## Crystals that contain nitrogen: shear modulus, Poisson's ratio, longitudinal speed of sound and transverse speed of sound

The table holds calculated shear modulus, Poisson's ratio, longitudinal speed of sound and transverse speed of sound. It covers 17 crystals that contain nitrogen. The calculations used r2SCAN+D3(BJ) in the unnamed code.

| crystal | shear modulus (GPa) | Poisson's ratio | longitudinal speed of sound (km/s) | transverse speed of sound (km/s) |
|---|---|---|---|---|
| ScGaN2 (P3m1) | 62 | 0.332 | 7.30 | 3.663 |
| YSc2InN4 (I4/mmm) | 130 | 0.228 | 7.96 | 4.724 |
| YScGaN3 (P3m1) | 88 | 0.310 | 7.39 | 3.876 |
| YSc2GaN4 (I4/mmm) | 130 | 0.234 | 8.34 | 4.918 |
| GaInN2 (R-3m) | 112 | 0.279 | 6.69 | 3.707 |
| NaScZn4N4 (P2/m) | 88 | 0.242 | 6.72 | 3.921 |
| ScInN2 (R-3m) | 122 | 0.252 | 7.48 | 4.303 |
| ScGa2N3 (Cm) | 74 | 0.317 | 7.32 | 3.790 |
| AlGa2N3 (Cmc2_1) | 120 | 0.255 | 8.34 | 4.778 |
| YSc2AlN4 (I4/mmm) | 148 | 0.212 | 9.25 | 5.595 |
| Al2Ga3InN6 (C2/m) | 151 | 0.243 | 8.14 | 4.742 |
| ScN (rock salt) | 174 | 0.186 | 10.17 | 6.314 |
| ScInN2 (P3m1) | 50 | 0.346 | 6.32 | 3.070 |
| Sc4C3N (Pm-3m) | 94 | 0.272 | 8.80 | 4.929 |
| Sc3GaIn2N6 (R3) | 53 | 0.339 | 6.52 | 3.218 |
| GaN (wurtzite) | 115 | 0.260 | 7.58 | 4.313 |
| AlGaInN3 (Cc) | 97 | 0.277 | 7.37 | 4.090 |

The highest shear modulus belongs to ScN, at 174 GPa. The lowest shear modulus belongs to ScInN2 (P3m1), at 50 GPa. As a rule, the Poisson's ratio is lower where the shear modulus is higher. The rule is not strict. Compare GaN and NaScZn4N4. The shear modulus of GaN is higher: 115 GPa against 88 GPa. But its Poisson's ratio is higher: 0.260 against 0.242. Al2Ga3InN6 is also an exception. Its shear modulus is higher than that of YSc2InN4, 151 GPa against 130 GPa. Yet its Poisson's ratio is higher: 0.243 against 0.228.